### Point defects in crystals that contain silicon compared by distance to the site's neighbours, change in volume per atom and maximum gap near the Fermi level

For a first look at point defects in crystals that contain silicon, the table shows the distance to the site's neighbours, change in volume per atom and maximum gap near the Fermi level of 10 of them, as calculated with r2SCAN+D4 in the unnamed plane-wave code.

| crystal | crystal structure | defect | mean distance to neighbours (Å) | change in volume (%) | max. gap near the Fermi level (eV) |
|---|---|---|---|---|---|
| Mg2Si | antifluorite | Ag-doped, cell of 48 atoms | 2.76 | -0.42 | 0.463 |
| MgSiP2 | I-42d | Ga-doped, cell of 64 atoms | 2.34 | 0.41 | 1.536 |
| BaSi2 | Pnma | 6.25% Cl | 3.14 | 0.65 | 0.306 |
| ZnCu2SiSe4 | Pmn2_1 | 12.5% Cd | 2.63 | 0.77 | 0.954 |
| ZnAg2SiS4 | Pc | Cd-doped, cell of 32 atoms | 2.51 | 1.69 | 2.178 |
| ZnCdSi2P4 | I-4 | Sb-doped, cell of 40 atoms | 2.67 | 2.05 | 0.630 |
| SiS2 | I-42d | Bi-doped, cell of 48 atoms | 2.58 | 2.89 | 1.725 |
| SiN2 | Pa-3 | Tl-doped, cell of 48 atoms | 2.15 | 4.03 | 4.535 |
| SiC | P6_3mc | Bi-doped, cell of 32 atoms | 2.16 | 4.48 | 1.609 |
| Mg2SiO4 | spinel | Se-doped, cell of 28 atoms | 2.12 | 8.07 | 2.971 |

The largest change in volume per atom belongs to Se-doped Mg2SiO4 (8.07 %), and the smallest to Ag-doped Mg2Si (-0.42 %). There is a tendency here: a larger change in volume per atom usually goes along with a larger maximum gap near the Fermi level. The trend is not followed by Sb-doped ZnCdSi2P4 and Ga-doped MgSiP2. The change in volume per atom of Sb-doped ZnCdSi2P4 is larger (2.05 %, against 0.41 % for Ga-doped MgSiP2), while the maximum gap near the Fermi level of Sb-doped ZnCdSi2P4, at 0.630 eV, is smaller than the 1.536 eV of Ga-doped MgSiP2.